**Calculated minimum direct gaps for crystals of three elements**

Calculations with HSE06@PBE in GPAW were carried out for 8 crystals of three elements, and the resulting minimum direct gaps are collected in the table. All structures were relaxed with LDA before these calculations were carried out. The column with the mean atomic mass is derived from the formula, not from the calculated results.

| crystal | structure | minimum direct gap (eV) | mean atomic mass (u) |
|---|---|---|---|
| Si3Ge3N8 | C2 | 4.852 | 29.6 |
| Mg3ZnO4 | P3m1 | 4.046 | 25.3 |
| Zn5CdTe6 | C222 | 1.387 | 100.4 |
| Al4AsP3 | Pmm2 | 2.128 | 34.5 |
| Ga2SbAs | P-4m2 | 0.901 | 84.0 |
| LiGaO2 | R-3m | 6.373 | 27.2 |
| Sr4ICl7 | Pm | 5.433 | 60.5 |
| H4NF | P6_3mc | 8.501 | 6.2 |

In terms of minimum direct gap, H4NF comes out on top with 8.501 eV, and Ga2SbAs at the bottom with 0.901 eV. Where a crystal has a larger minimum direct gap than another, its mean atomic mass is in most cases lower. An exception is found for Sr4ICl7 and Mg3ZnO4: Sr4ICl7 has the larger minimum direct gap of the two (5.433 eV against 4.046 eV), yet its mean atomic mass is higher (60.5 u against 25.3 u).